Point defects in crystals that contain tellurium: calculated distance to the site's neighbours, change in volume per atom and substitution energy

The table below lists the distance to the site's neighbours, change in volume per atom and substitution energy of 12 point defects in crystals that contain tellurium, all calculated with PET-OMat-S+D3(BJ) in UPET.

| crystal | crystal structure | defect | mean distance to neighbours (Å) | change in volume (%) | substitution energy (eV) |
|---|---|---|---|---|---|
| W2TeSe3 | P3m1 | P-doped, cell of 24 atoms | 2.45 | -1.76 | -0.16 |
| MgTe | wurtzite | S-doped, cell of 36 atoms | 2.49 | -2.21 | -1.17 |
| W4TeS7 | P3m1 | Sc-doped, cell of 36 atoms | 2.51 | 1.02 | -0.47 |
| In3AgP2Te2 | P-4m2 | Ge-doped, cell of 32 atoms | 2.54 | -0.81 | 0.97 |
| Mo4TeSe4S3 | Cm | As-doped, cell of 24 atoms | 2.56 | -0.60 | 1.09 |
| Hg3TeS2 | P3m1 | In-doped, cell of 24 atoms | 2.61 | 0.53 | -0.74 |
| Bi2Sb2Te3Se3 | R3m | As-doped, cell of 40 atoms | 2.76 | -1.45 | 0.63 |
| Bi3SbTe6 | R3m | As-doped, cell of 30 atoms | 2.85 | -1.95 | 0.69 |
| MoTeSe | P-6m2 | Bi-doped, cell of 24 atoms | 2.86 | 0.30 | 1.07 |
| Bi3Te2Se | P3m1 | Cl-doped, cell of 36 atoms | 2.97 | 0.44 | -0.64 |
| CdTe | P3_121 | Br-doped, cell of 24 atoms | 3.02 | -4.15 | -0.63 |
| SbTe | P-3m1 | I-doped, cell of 48 atoms | 3.28 | 0.42 | -0.20 |

In this table, the distance to the site's neighbours and the change in volume per atom show no clear relation to each other. A useful split is between the 3 crystals that contain antimony and the others. The mean distance to the site's neighbours is 2.96 Å for the former and 2.67 Å for the latter. The distance to the site's neighbours is largest for I-doped SbTe (3.28 Å) and smallest for P-doped W2TeSe3 (2.45 Å). Although As-doped Bi3SbTe6 and Bi-doped MoTeSe share nearly the same distance to the site's neighbours (2.85 Å versus 2.86 Å), they differ clearly in change in volume per atom, at -1.95 % and 0.30 %.

The energies listed are for neutral defects, where atoms are exchanged with the pure elements.